# Mean nearest-neighbour distance and density for crystals that contain tellurium

For 17 crystals that contain tellurium I ran WC calculations in SIESTA 5.4.2. The table gives the resulting mean nearest-neighbour distance and density. I took the mean atomic mass from the formula, not from the calculations.

| crystal | mean atomic mass (u) | mean nearest-neighbour distance (Å) | density (g/cm³) |
|---|---|---|---|
| Cd3TeSe2 (P-3m1) | 103.80 | 2.845 | 7.29 |
| SnPbTeSe (R3m) | 133.12 | 3.074 | 7.27 |
| RuTe2 (Pa-3) | 118.76 | 2.669 | 8.80 |
| Mn2Zn2Te3Se (P3m1) | 87.80 | 2.790 | 6.56 |
| TaWTe3Se (Pm) | 137.76 | 2.722 | 9.39 |
| InCuTe2 (I-42d) | 108.39 | 2.644 | 5.93 |
| K2Te (antifluorite) | 68.60 | 3.516 | 2.55 |
| Sc2GeTe4 (I-4m2) | 96.13 | 2.891 | 5.61 |
| GeTe (NiAs type) | 100.11 | 3.009 | 6.13 |
| CdSn2Te3 (P-3m1) | 122.10 | 3.088 | 6.74 |
| BiSbTe3 (C2) | 142.71 | 2.981 | 7.41 |
| MgGa2Te2Se2 (C2) | 82.41 | 2.536 | 4.78 |
| Sn3TeSe2 (P-3m1) | 106.95 | 3.031 | 6.24 |
| GeSn4Te3S2 (I4mm) | 99.44 | 2.882 | 5.89 |
| Cu2HgGeTe4 (I-42m) | 113.84 | 2.611 | 6.59 |
| MoTeS (F-43m) | 85.20 | 2.522 | 6.46 |
| MgCd2HgTe4 (Cm) | 120.01 | 2.810 | 5.79 |

Where the density is higher, the mean atomic mass is mostly higher as well. One exception: Mn2Zn2Te3Se has a higher density than MgCd2HgTe4, 6.56 g/cm³ against 5.79 g/cm³, but its mean atomic mass is lower, 87.80 u against 120.01 u. The heavier atoms of MgCd2HgTe4 do not make it the denser of the two. Its volume per atom is 34.4 Å³, compared with 22.2 Å³ for Mn2Zn2Te3Se, and this larger volume is what lowers its density. The tendency fails likewise for Cd3TeSe2 and Cu2HgGeTe4. Of the two, Cd3TeSe2 has the higher density (7.29 g/cm³ versus 6.59 g/cm³), but its mean atomic mass is lower, at 103.80 u versus 113.84 u. Cu2HgGeTe4 is less dense than Cd3TeSe2 even though its atoms are heavier. They take up more room: 28.7 Å³ per atom against 23.6 Å³. Since density is mean atomic mass over volume per atom, that accounts for the difference. For Cd3TeSe2 and BiSbTe3 the density is almost equal (7.29 g/cm³, 7.41 g/cm³). Their mean atomic masses differ clearly, 103.80 u and 142.71 u. The density is highest for TaWTe3Se, with 9.39 g/cm³, and lowest for K2Te, with 2.55 g/cm³.